## Results for crystals of three elements: mean nearest-neighbour distance and density

The following table gives the mean nearest-neighbour distance and density for 9 crystals of three elements. The values are results of PET-OMAD-S calculations run in UPET. No calculation is involved in the mean atomic mass, which is fixed by the chemical formula.

```
crystal  structure  mean nearest-neighbour distance (Å)  mean atomic mass (u)  density (g/cm³)
Lu3ZrS4      Pm-3m                                2.644                 93.05             8.36
Ti2ZnSn       Pmmm                                2.779                 69.96             6.96
RbBSe3      P2_1/c                                2.339                 66.64             4.17
ZrHfO4        Pmmm                                2.083                 55.62             7.37
ZnCdO2          Cm                                2.021                 52.45             6.32
Zn2SnO4       Pbam                                1.953                 44.78             6.43
Li2HI       P4/mmm                                2.640                 35.45             2.94
NaGaO2    P6_3/mmc                                2.041                 31.18             4.19
MgCN2        I-42d                                1.432                 16.08             1.93
```

As a rule, though not without exceptions, a larger mean nearest-neighbour distance is accompanied by a higher mean atomic mass. Against this tendency, Li2HI has a larger mean nearest-neighbour distance than ZrHfO4 (2.640 Å and 2.083 Å) but a lower mean atomic mass (35.45 u and 55.62 u). The crystals Lu3ZrS4 and Li2HI have nearly the same mean nearest-neighbour distance (2.644 Å and 2.640 Å) but clearly different values of mean atomic mass (93.05 u and 35.45 u).